Here are the linear thermal expansion coefficient at 300 K and shear modulus I calculated for 8 crystals of two elements, using PBE as implemented in VASP.

```
crystal              linear thermal expansion at 300 K (×10⁻⁶/K)  shear modulus (GPa)
BN (zinc blende)                                             1.8                383.2
HfH2 (I4/mmm)                                                6.0                 35.2
Ru2P (antifluorite)                                          7.7                 52.4
Be2B (antifluorite)                                          8.4                113.3
SrS (rock salt)                                             14.5                 32.4
CaTe (rock salt)                                            16.6                 23.8
Li2S (antifluorite)                                         23.6                 32.9
Na2O (antifluorite)                                         27.9                 30.4
```

No crystal in the table has a shear modulus above that of BN, which is 383.2 GPa, or below that of CaTe, which is 23.8 GPa. The shear modulus tends to move opposite to the linear thermal expansion coefficient at 300 K, in the sense that crystals whose linear thermal expansion coefficient at 300 K is larger mostly have a lower shear modulus. Not every pair fits, though. Be2B has a linear thermal expansion coefficient at 300 K of 8.4 ×10⁻⁶/K and HfH2 one of 6.0 ×10⁻⁶/K, so Be2B is the one with the larger linear thermal expansion coefficient at 300 K, and still its shear modulus of 113.3 GPa is higher than the 35.2 GPa of HfH2.